## Calculated densities for crystals of space group Ccce

We calculated the densities of 9 crystals of space group Ccce with PBE, using VASP 6.6.1. The table collects the results. Unlike the other columns, the mean atomic mass is taken from the formula alone.

\begin{tabular}{lrr}
\hline
crystal & density (g/cm³) & mean atomic mass (u) \\
\hline
Mg4Se & 2.5 & 35.24 \\
B & 2.7 & 10.81 \\
ZrH4 & 3.4 & 19.05 \\
C & 3.6 & 12.01 \\
TmI4 & 5.0 & 135.31 \\
Ge & 5.3 & 72.63 \\
AlAs4 & 5.4 & 65.33 \\
WSi4 & 6.6 & 59.24 \\
W2Mo & 13.5 & 154.54 \\
\hline
\end{tabular}

Crystals with a higher density mostly have a higher mean atomic mass too. Compare WSi4 and TmI4. The density of WSi4 is higher, 6.6 g/cm³ against 5.0 g/cm³, but its mean atomic mass is lower: 59.24 u against 135.31 u. Heavier atoms would raise the density of TmI4, but they are spread out more, 44.5 Å³ per atom against 14.8 Å³ for WSi4. Since density is mean atomic mass over volume per atom, TmI4 ends up the less dense crystal. The density ranges from 2.5 g/cm³ for Mg4Se up to 13.5 g/cm³ for W2Mo.